Below are calculated values of the formation energy, volume per atom and density for 18 crystals that contain lanthanum. The method is PBEsol, and the program is VASP 6.6.1. The mean atomic mass in the table was not calculated. It is taken from the formula.

```json
[
  {"crystal": "LaSiB12", "structure": "P4/mmm", "formation energy (eV/atom)": -0.03, "volume per atom (Å³)": 10.015, "mean atomic mass (u)": 21, "density (g/cm³)": 3.5},
  {"crystal": "LaScTi2O6", "structure": "Cm", "formation energy (eV/atom)": -3.15, "volume per atom (Å³)": 11.948, "mean atomic mass (u)": 38, "density (g/cm³)": 5.2},
  {"crystal": "LaYSc2O6", "structure": "Cm", "formation energy (eV/atom)": -3.55, "volume per atom (Å³)": 13.028, "mean atomic mass (u)": 41, "density (g/cm³)": 5.3},
  {"crystal": "LiLaSO", "structure": "P4/nmm", "formation energy (eV/atom)": -2.54, "volume per atom (Å³)": 17.028, "mean atomic mass (u)": 48, "density (g/cm³)": 4.7},
  {"crystal": "La2ScAlN4", "structure": "R3m", "formation energy (eV/atom)": -1.28, "volume per atom (Å³)": 13.664, "mean atomic mass (u)": 51, "density (g/cm³)": 6.2},
  {"crystal": "KLaHfSnO6", "structure": "F-43m", "formation energy (eV/atom)": -2.74, "volume per atom (Å³)": 13.446, "mean atomic mass (u)": 57, "density (g/cm³)": 7.1},
  {"crystal": "Ba2LaInCu2O7", "structure": "Pmm2", "formation energy (eV/atom)": -2.07, "volume per atom (Å³)": 14.503, "mean atomic mass (u)": 59, "density (g/cm³)": 6.8},
  {"crystal": "La4B2N3O2", "structure": "Cm", "formation energy (eV/atom)": -1.90, "volume per atom (Å³)": 14.370, "mean atomic mass (u)": 59, "density (g/cm³)": 6.8},
  {"crystal": "LaCu3S3", "structure": "R-3", "formation energy (eV/atom)": -0.93, "volume per atom (Å³)": 18.118, "mean atomic mass (u)": 61, "density (g/cm³)": 5.6},
  {"crystal": "BaLa2HfO6", "structure": "R32", "formation energy (eV/atom)": -3.10, "volume per atom (Å³)": 17.304, "mean atomic mass (u)": 69, "density (g/cm³)": 6.6},
  {"crystal": "La2Zn3Ni2Pd2Ge3", "structure": "P-3m1", "formation energy (eV/atom)": -0.53, "volume per atom (Å³)": 17.071, "mean atomic mass (u)": 85, "density (g/cm³)": 8.3},
  {"crystal": "La3Ni2", "structure": "R-3", "formation energy (eV/atom)": -0.24, "volume per atom (Å³)": 24.045, "mean atomic mass (u)": 107, "density (g/cm³)": 7.4},
  {"crystal": "LiLa3Ag4", "structure": "Im-3m", "formation energy (eV/atom)": -0.15, "volume per atom (Å³)": 24.618, "mean atomic mass (u)": 107, "density (g/cm³)": 7.2},
  {"crystal": "BaLaAg10", "structure": "Pmmm", "formation energy (eV/atom)": -0.04, "volume per atom (Å³)": 21.729, "mean atomic mass (u)": 113, "density (g/cm³)": 8.6},
  {"crystal": "LaCdCuPt", "structure": "F-43m", "formation energy (eV/atom)": -0.42, "volume per atom (Å³)": 20.148, "mean atomic mass (u)": 127, "density (g/cm³)": 10.5},
  {"crystal": "LaPt2GePb", "structure": "Pmm2", "formation energy (eV/atom)": -0.71, "volume per atom (Å³)": 21.431, "mean atomic mass (u)": 162, "density (g/cm³)": 12.5},
  {"crystal": "La4Bi3", "structure": "I-43d", "formation energy (eV/atom)": -0.96, "volume per atom (Å³)": 32.893, "mean atomic mass (u)": 169, "density (g/cm³)": 8.5},
  {"crystal": "LaAu2", "structure": "Imma", "formation energy (eV/atom)": -0.79, "volume per atom (Å³)": 22.914, "mean atomic mass (u)": 178, "density (g/cm³)": 12.9}
]
```

At the top of the range in volume per atom stands La4Bi3, with 32.893 Å³. At the bottom stands LaSiB12, with 10.015 Å³. In most cases, a larger volume per atom goes with a higher mean atomic mass. Compare LiLa3Ag4 with LaPt2GePb. The volume per atom is larger for LiLa3Ag4 (24.618 Å³) than for LaPt2GePb (21.431 Å³). Still, the mean atomic mass of LiLa3Ag4 is lower, at 107 u against 162 u.

A calculated crystal is not necessarily one that can be made. These calculations do not decide this. Some of the crystals here are known only on paper.